# Numerical results for films that contain bismuth: surface energy and work function

Calculations with PBEsol in Quantum ESPRESSO gave the surface energy and work function of 20 films that contain bismuth, which the table reports.

```
crystal          crystal structure    film  surface energy (J/m²)  work function (eV)
BaLiBi(11-20)                P-6m2   4.9 Å                  0.540               1.991
La2BiO2(101)                I4/mmm   7.7 Å                  0.828               2.165
Rb5Sr2Bi3(100)              I4/mmm   8.8 Å                  0.315               2.324
BaSrBi(100)                   Imm2  10.3 Å                  0.397               2.370
NaBi3(0001)               P6_3/mmc   8.4 Å                  0.287               3.705
CaBi2(001)                    Cmcm  11.3 Å                  0.647               3.829
YBi(110)                 rock salt  11.0 Å                  1.068               3.916
Bi4Te2Se(11-20)               R-3m   4.4 Å                  0.374               3.920
LiBi(110)                   P4/mmm  11.8 Å                  0.428               3.975
In2Bi(11-20)                 P-6m2   5.4 Å                  0.341               4.004
InBi(100)                   P4/nmm   9.7 Å                  0.498               4.036
SnBi(001)                     Cmce  13.0 Å                  0.448               4.082
LiBi2(010)                    Cmcm   7.6 Å                  0.489               4.101
PtBi2(001)                    Pa-3  13.4 Å                  0.665               4.135
FeBiI(100)                  Pmn2_1   3.7 Å                  0.484               4.141
Bi3Se2S(11-20)               P-3m1   6.8 Å                  0.394               4.273
AlInBi2(010)                  Amm2   6.0 Å                  0.308               4.353
BiSb3(11-20)                   R3m   4.4 Å                  0.335               4.381
Au3Bi(100)                    Pmmn   9.1 Å                  0.878               4.725
Bi2SO2(001)                   Pnnm   5.7 Å                  0.900               4.912
```

- In the table, the surface energy of YBi(110) (1.068 J/m²) is the highest, and that of NaBi3(0001) (0.287 J/m²) the lowest.
- No consistent trend connects the surface energy with the work function here.
- The surface energy of BaSrBi(100), 0.397 J/m², is close to that of Bi3Se2S(11-20), 0.394 J/m². Their work functions differ clearly: 2.370 eV against 4.273 eV.